The table lists shear modulus, minimum optical phonon frequency and transverse speed of sound for 8 crystals of four elements, calculated with PET-OMat-S in UPET.

| crystal | structure | shear modulus (GPa) | min. optical phonon at Γ (cm⁻¹) | transverse speed of sound (km/s) |
|---|---|---|---|---|
| TiTaVC3 | I4mm | 185 | 173.4 | 4.651 |
| YCoIrSi2 | I-4m2 | 95 | 138.9 | 3.368 |
| Li2NiP2O7 | Imma | 19 | 78.3 | 2.670 |
| NiIr2RuSi8 | Cm | 39 | 72.9 | 2.335 |
| ZrCu2PbS4 | Pm | 30 | 36.3 | 2.317 |
| SrLaNi2S6 | Fm-3m | 12 | -126.7 | 1.588 |
| ErScGaAu | F-43m | 21 | 36.4 | 1.498 |
| NiRhBiAs | P3m1 | 22 | 91.8 | 1.471 |

Across the table, the minimum optical phonon frequency ranges from -126.7 cm⁻¹ for SrLaNi2S6 to 173.4 cm⁻¹ for TiTaVC3. Crystals with a higher minimum optical phonon frequency tend to have a higher shear modulus. Against the trend, Li2NiP2O7, although its minimum optical phonon frequency (78.3 cm⁻¹) is higher than that of ZrCu2PbS4 (36.3 cm⁻¹), has a shear modulus of 19 GPa, which is lower than the 30 GPa of ZrCu2PbS4.

Negative phonon frequencies in the table correspond to imaginary modes, and these indicate instability of the structure in this form. Whether each of these crystals can be synthesized is not established by these calculations, and some are known only as hypothetical structures.